**Crystals of three elements compared by shear modulus and static permittivity**

Calculated values of shear modulus and static permittivity for 6 crystals of three elements follow. All runs used r2SCAN in the unnamed code.

| crystal | structure | shear modulus (GPa) | static relative permittivity |
|---|---|---|---|
| HfSiC2 | P6_3mc | 65 | 16.84 |
| Cs3RbH4 | Pm-3m | 7 | 9.83 |
| AlCuSe2 | I-42d | 32 | 8.86 |
| ZnIn2Se4 | I-4 | 19 | 10.14 |
| RbCdF3 | cubic perovskite | 26 | 11.89 |
| ScNbO4 | P2/c | 69 | 25.14 |

As a rule, a higher static permittivity goes with a higher shear modulus in this table. Compare ZnIn2Se4 and AlCuSe2: the static permittivity is 10.14 against 8.86, the shear modulus 19 GPa against 32 GPa, so ZnIn2Se4 combines a higher static permittivity with a shear modulus that is lower. The shear modulus ranges from 7 GPa for Cs3RbH4 to 69 GPa for ScNbO4.